Using optB88-vdW within Quantum ESPRESSO 7.5, we calculated the density, density of states near the Fermi level and volume per atom of 10 crystals that contain tungsten. The results are collected in the table. The mean atomic mass is fixed by the chemical formula and therefore does not depend on the calculations.

```
crystal    structure  density (g/cm³)  DOS within 0.2 eV of the Fermi level (states/eV per atom)  mean atomic mass (u)  volume per atom (Å³)
HfW2     cubic Laves             16.5                                                       0.44                182.06                 18.31
W2Mo          I4/mmm             16.1                                                       0.54                154.54                 15.96
ZrW2     cubic Laves             13.6                                                       0.46                152.97                 18.61
WN           WC type             15.8                                                       0.53                 98.92                 10.38
WN          wurtzite             13.8                                                       0.69                 98.92                 11.88
WN         NiAs type             16.0                                                       0.41                 98.92                 10.24
WN         rock salt             15.8                                                       0.67                 98.92                 10.37
WSi2          I4/mmm              9.6                                                       0.09                 80.00                 13.89
WSi2        fluorite              7.7                                                       0.77                 80.00                 17.26
WSi2          P6/mmm              9.2                                                       0.41                 80.00                 14.39
```

The highest density of states near the Fermi level in the table, 0.77 states/eV per atom, belongs to WSi2 (fluorite), and the lowest, 0.09 states/eV per atom, to WSi2 (I4/mmm). No consistent trend connects the mean atomic mass with the density of states near the Fermi level in the present data.